**Summary of mean nearest-neighbour distance, static permittivity and electronic permittivity across crystals that contain sulfur**

This table holds mean nearest-neighbour distance, static permittivity and electronic permittivity of 11 crystals that contain sulfur, each computed with PBEsol using the unnamed plane-wave code.

```
crystal,structure,mean nearest-neighbour distance (Å),static relative permittivity,electronic relative permittivity
LiAgB2S4,I-4,2.06,9,6.8
Al2GaCu3S6,C2/m,2.19,11,7.7
BeCd3S4,I-42m,2.27,10,6.2
ScCuS2,I-42d,2.33,11,8.7
GeSn3S8,C2,2.33,10,5.9
Na2AlGaS4,I-4,2.39,8,4.5
In2S3,Cc,2.46,11,6.3
MgCdS2,P3m1,2.47,8,5.1
Mg2SeS,R3m,2.48,7,4.5
Mg2SeS,I-42d,2.48,7,4.5
KInS2,I4/mcm,2.70,9,5.1
```

Crystals with a larger mean nearest-neighbour distance mostly have a lower electronic permittivity. KInS2 and Na2AlGaS4 run against this: KInS2 has the larger mean nearest-neighbour distance (2.70 Å against 2.39 Å), yet its electronic permittivity is higher, 5.1 against 4.5. Of all entries, KInS2 has the largest mean nearest-neighbour distance at 2.70 Å, while LiAgB2S4 has the smallest at 2.06 Å.

Some of these crystals exist only on paper, and the calculations do not tell which of them can be made.